Density and mean nearest-neighbour distance of crystals that contain aluminium

The density and mean nearest-neighbour distance shown for the following 19 crystals that contain aluminium were obtained by calculation, with SevenNet-0+D3(BJ) as the method and SevenNet 0.13.0 as the code. Mean atomic masses are derived from the formulas and are not outputs of the calculations.

```
crystal         structure  density (g/cm³)  mean atomic mass (u)  mean nearest-neighbour distance (Å)
AlInBi2             P-4m2             6.54                139.94                               2.8175
AlGa3Sb4            P-43m             5.19                 90.40                               2.6577
AlInAs2               R3m             4.73                 72.91                               2.5005
AlInAs2             P-4m2             4.75                 72.91                               2.5141
Al2InAs3             Imm2             4.45                 65.59                               2.4782
AlBiO3               P3m1             7.18                 56.79                               2.0143
LaAlO3               R-3c             6.52                 42.78                               2.0223
AlGaIn2O6              Cm             5.91                 42.23                               1.9468
Sc2AlInN4           I-4m2             5.43                 35.97                               2.1284
YSc2AlN4            I-4m2             4.69                 32.73                               2.1552
GaAlN2             P4/mmm             5.87                 31.18                               2.0547
MgAl2S4              R-3m             2.41                 29.50                               2.2564
YAl3N4              Pm-3m             4.42                 28.23                               2.1969
Li3AlMo2As2O14        P-1             4.10                 27.89                               1.8004
Sc3AlN4             P-43m             3.41                 27.23                               1.9946
GaAl3N4              C2/m             4.29                 25.84                               1.8943
ScAl3N4              P3m1             3.34                 22.74                               1.9138
AlB2N3              P-6m2             2.51                 15.10                               1.5835
MgAl2H8             P-3m1             1.13                  7.85                               1.6398
```

As a rule, the density is higher where the mean atomic mass is higher, though the trend is not strict. One exception is Al2InAs3. Its mean atomic mass of 65.59 u is higher than the 31.18 u of GaAlN2, but its density, 4.45 g/cm³, is lower than that of GaAlN2, 5.87 g/cm³. The lower density of Al2InAs3 comes from the room its atoms occupy: 24.5 Å³ per atom, against 8.8 Å³ for GaAlN2. This outweighs their greater mass, because density is mean atomic mass over volume per atom. Of the crystals listed, 4 contain oxygen. Their mean density is 5.93 g/cm³, compared with 4.21 g/cm³ for the others. At 7.18 g/cm³, the density of AlBiO3 is the highest in the set. At the other end is MgAl2H8, with 1.13 g/cm³.